# Crystals that contain copper: Fermi velocity and density of states near the Fermi level

Using CP2K 2026.2 with PBE, we obtained the Fermi velocity and density of states near the Fermi level of 7 crystals that contain copper, listed in the table below. Structures used here come from earlier relaxations with r2SCAN. The mean atomic mass is not a result of the calculations. It follows directly from the formula.

```
crystal            mean Fermi velocity (×10⁵ m/s)  mean atomic mass (u)  DOS within 0.2 eV of the Fermi level (states/eV per atom)
In2CuIr (P4/mmm)                             4.34                 121.4                                                      0.535
Ga2CuIr (P4/mmm)                             4.45                  98.8                                                      0.369
TiTaCu2 (Heusler)                            2.09                  89.0                                                      1.147
AlCu2Pt (Heusler)                           10.22                  87.3                                                      0.320
Al2CuIr (P4/mmm)                             7.03                  77.4                                                      0.266
SrGaCu2 (R-3m)                               6.28                  71.1                                                      0.481
ZrAlCu2 (Heusler)                            7.27                  61.3                                                      0.309
```

The table shows a tendency for the Fermi velocity to drop as the density of states near the Fermi level rises. An exception appears between AlCu2Pt (density of states near the Fermi level 0.320 states/eV per atom, Fermi velocity 10.22 ×10⁵ m/s) and Al2CuIr (density of states near the Fermi level 0.266 states/eV per atom, Fermi velocity 7.03 ×10⁵ m/s). The density of states near the Fermi level is higher for AlCu2Pt, but its Fermi velocity is higher. The series Al2CuIr 0.266 states/eV per atom, Ga2CuIr 0.369 states/eV per atom, In2CuIr 0.535 states/eV per atom replaces one element by the next heavier one in its group. The density of states near the Fermi level grows each time.